The table holds the outward shift of the neighbours and maximum shift of a host atom of 10 point defects in crystals that contain arsenic. All values are my own calculations with PBEsol, run in GPAW.

```
crystal      crystal structure                                                                                                 defect  mean outward shift of neighbours (Å)  max. shift of a host atom (Å)
AlGa3In2As6                 Pm                                                      As-on-In antisite (site 1 of 2), cell of 24 atoms                                   0.0                           0.10
AlInAsP                    R3m                                            Al-on-As antisite (next to 3 Al and 1 In), cell of 32 atoms                                   0.1                           0.10
GaAlAs2                   P3m1  Al-on-As antisite (next to 3 Al and 1 Ga), −0.8% biaxial strain in the (0001) plane, cell of 36 atoms                                   0.1                           0.12
AlGa2As3                  Imm2                                                                    As-on-Ga antisite, cell of 30 atoms                                   0.1                           0.14
Ga5BAs6                   Pmm2                                                             Ga vacancy (site 3 of 3), cell of 23 atoms                                  -0.3                           0.33
AlAs                      Pa-3                                                                           Al vacancy, cell of 31 atoms                                  -0.1                           0.39
KSn2AsBr2                P-6m2                                                                           Br vacancy, cell of 23 atoms                                  -0.1                           0.44
Al5As4P                    R3m                                                             As vacancy (site 1 of 4), cell of 39 atoms                                  -0.2                           0.53
GaAs                      R-3m                                                                           Ga vacancy, cell of 27 atoms                                  -0.1                           0.59
AlGaIn2As4                 R3m                                                                           Al vacancy, cell of 31 atoms                                  -0.3                           0.68
```

I see the maximum shift of a host atom and the outward shift of the neighbours moving in opposite directions in most cases: a crystal with a larger maximum shift of a host atom usually has a smaller outward shift of the neighbours. The Ga vacancy in GaAs does not fit this: its maximum shift of a host atom is larger than that of the Ga vacancy in Ga5BAs6 (0.59 Å against 0.33 Å), yet its outward shift of the neighbours is larger (-0.1 Å against -0.3 Å).